**Crystals of space group Fd-3m that contain sulfur, calculated density, elastic constant C44 and elastic constant C11**

For 7 crystals of space group Fd-3m that contain sulfur, the table gives the density, elastic constant C44 and elastic constant C11, as calculated with PBEsol in VASP.

| crystal | density (g/cm³) | C44 (GPa) | C11 (GPa) |
|---|---|---|---|
| CsAlS2 | 2.877 | 21.85 | 45.7 |
| SnS2 | 4.376 | 34.67 | 66.3 |
| ZrS2 | 3.783 | 35.86 | 67.9 |
| HfS2 | 6.091 | 39.64 | 75.7 |
| TiS2 | 3.351 | 39.24 | 82.9 |
| WS2 | 8.175 | 61.89 | 163.3 |
| Pt3S4 | 9.655 | 45.61 | 221.2 |

Density and elastic constant C44 mostly rise together: a higher density usually means a higher elastic constant C44. Counterexample: SnS2 and TiS2. Density: 4.376 g/cm³ and 3.351 g/cm³. Elastic constant C44: 34.67 GPa and 39.24 GPa. So SnS2 has the higher density and yet the lower elastic constant C44.

Of all entries, Pt3S4 has the highest density and CsAlS2 the lowest: 9.655 g/cm³ and 2.877 g/cm³. In the series TiS2 3.351 g/cm³, ZrS2 3.783 g/cm³, HfS2 6.091 g/cm³, one element moves down its group, and the density rises at each step.